The table below gives calculated band gaps for 14 crystals that contain tellurium, obtained with HSEsol as implemented in VASP. Geometry relaxation was done separately with rVV10, and the resulting structures were used as they stood. Please note that the mean atomic mass is fixed by the formula alone and is not one of the calculated quantities.

| crystal | structure | band gap (eV) | mean atomic mass (u) |
|---|---|---|---|
| WTe2 | CdI2 type | 0.000 | 146.35 |
| GeSnTeSe | Pm | 0.813 | 99.48 |
| PtSn3Te8 | P-3m1 | 0.000 | 131.00 |
| Ga4TeSeS2 | P3m1 | 0.991 | 68.70 |
| Mo4Te3Se4S | Pm | 1.095 | 92.88 |
| WMoTe4 | P-6m2 | 1.159 | 131.70 |
| GeBi2Te2S2 | R3m | 1.187 | 115.70 |
| PtMo3Te8 | Pmm2 | 0.000 | 125.31 |
| WMo3Te8 | Pmm2 | 1.157 | 124.37 |
| PbAs2Te2Se2 | R-3m | 0.489 | 110.03 |
| WMoTe4 | Cm | 1.237 | 131.70 |
| W3MoTe8 | P-6m2 | 1.169 | 139.02 |
| WTe2 | Pa-3 | 0.000 | 146.35 |
| ScGeSnSbTe5 | P3m1 | 0.760 | 110.67 |

Although their mean atomic mass is almost identical, 125.31 u for PtMo3Te8 and 124.37 u for WMo3Te8, the two differ markedly in band gap: 0.000 eV against 1.157 eV. The mean atomic mass of a crystal here gives little indication of its band gap.